## Calculated maximum zone-centre phonon frequency without LO shift, minimum optical phonon frequency and mean nearest-neighbour distance of crystals that contain calcium

For each of 7 crystals that contain calcium, the table lists the maximum zone-centre phonon frequency without LO shift, minimum optical phonon frequency and mean nearest-neighbour distance. These are computed values, obtained with MACE-MPA-0 as implemented in MACE 0.3.16.

| crystal | structure | max. phonon at Γ, no LO shift (cm⁻¹) | min. optical phonon at Γ (cm⁻¹) | mean nearest-neighbour distance (Å) |
|---|---|---|---|---|
| Ca2NbRuO6 | I4/m | 740 | −129.49 | 2.098 |
| SrCaRu2O6 | Amm2 | 552 | 104.37 | 2.110 |
| CaSbCN | R3m | 1775 | 87.84 | 1.748 |
| CaTiSeO2 | P4/mmm | 387 | −288.41 | 2.253 |
| CaYMg4 | F-43m | 290 | 101.96 | 3.227 |
| BaCaTi2O6 | I-42m | 760 | −147.90 | 2.120 |
| RbCaScN2 | P-4m2 | 499 | −58.26 | 2.474 |

No crystal in the table exceeds the maximum zone-centre phonon frequency without LO shift of CaSbCN, which is 1775 cm⁻¹, and none falls below that of CaYMg4, which is 290 cm⁻¹. Crystals with a higher maximum zone-centre phonon frequency without LO shift mostly have a smaller mean nearest-neighbour distance. Compare BaCaTi2O6 with Ca2NbRuO6. The maximum zone-centre phonon frequency without LO shift of BaCaTi2O6 is higher (760 cm⁻¹ against 740 cm⁻¹), while its mean nearest-neighbour distance is larger (2.120 Å against 2.098 Å), contrary to the tendency.

In the phonon table, a negative frequency stands for an imaginary one. An imaginary frequency means that the structure is not stable in this form.